Computed maximum shift of a host atom and defect formation energy of selected lithium interstitials

In the table, calculated values of the maximum shift of a host atom and defect formation energy are given for 16 lithium interstitials. The calculations were performed with MACE at the MACE-MPA-0 level.

```
crystal    crystal structure                                                                       defect  max. shift of a host atom (Å)  defect formation energy (eV)
Al3InSb4                Pmm2                                            Li interstitial, cell of 33 atoms                          0.079                        −0.208
BN                  wurtzite  Li interstitial, +1.5% biaxial strain in the (0001) plane, cell of 49 atoms                          0.093                         4.568
Ga2In3As5               Imm2                                            Li interstitial, cell of 31 atoms                          0.102                        −0.361
AlGa4InN6               P3m1                                            Li interstitial, cell of 37 atoms                          0.120                         0.143
LiC                     Immm                                            Li interstitial, cell of 33 atoms                          0.128                        −0.796
GaIn2Sb3                P3m1                                            Li interstitial, cell of 25 atoms                          0.131                        −0.291
Mg2ZnCdO4               P3m1                                            Li interstitial, cell of 33 atoms                          0.138                        −0.703
PaYO4               I4_1/amd                                            Li interstitial, cell of 25 atoms                          0.150                         0.764
GeSnO4                P2_1/c                                            Li interstitial, cell of 37 atoms                          0.150                        −1.560
Y2ScAlO6               P-6m2                                            Li interstitial, cell of 31 atoms                          0.171                         0.626
CaCO3                   R-3c                                            Li interstitial, cell of 41 atoms                          0.226                        −0.179
MgZnAl4O8              F-43m                                            Li interstitial, cell of 29 atoms                          0.303                         1.815
Ba2ZrNbO6             P4/mmm                                            Li interstitial, cell of 31 atoms                          0.324                         1.771
AlIn3O6                   R3                                            Li interstitial, cell of 41 atoms                          0.331                        −0.668
NaH                rock salt                                            Li interstitial, cell of 33 atoms                          0.396                         0.538
Na3SbO3                I-43m                                            Li interstitial, cell of 29 atoms                          0.397                        −0.169
```

The maximum shift of a host atom and the defect formation energy appear to be unrelated within this set. The 3 crystals that contain gallium have a mean maximum shift of a host atom of 0.118 Å, while the mean for the others is 0.222 Å. Neutral defects are considered, with energies referred to exchange of atoms with the pure elements.